The table lists 12 crystals that contain scandium. For each, it gives the band gap and minimum optical phonon frequency. All values were calculated with LDA in VASP 6.6.1.

| crystal | structure | band gap (eV) | min. optical phonon at Γ (cm⁻¹) |
|---|---|---|---|
| ScAl3C3 | P6_3/mmc | 0.00 | 55.1 |
| ScPt3 | Cu3Au type | 0.00 | 128.3 |
| YSc5N6 | C2/m | 0.00 | 172.2 |
| ScAlN2 | P4/mmm | 0.48 | 196.6 |
| ScInS3 | P6_3/mmc | 0.84 | 41.0 |
| ScTaSn2O6 | P4/mmm | 1.47 | −202.4 |
| ScIn3O6 | R3 | 2.27 | 137.1 |
| ScInO3 | P6_3/mmc | 2.46 | 70.0 |
| La2ScAlO6 | P4/mmm | 2.82 | −136.3 |
| RbScO2 | R-3m | 3.17 | 97.2 |
| NaScO2 | R-3m | 3.95 | 178.9 |
| Sc3AlO6 | R-3 | 4.05 | 162.1 |

In this set, the minimum optical phonon frequency does not follow the band gap in any clear way. The mean band gap is 2.88 eV for the 7 crystals that contain oxygen. It is 0.26 eV for the remaining ones.

The table lists frequencies as negative numbers in some rows. By convention, a negative value marks an imaginary frequency. So the structure is not stable in this form.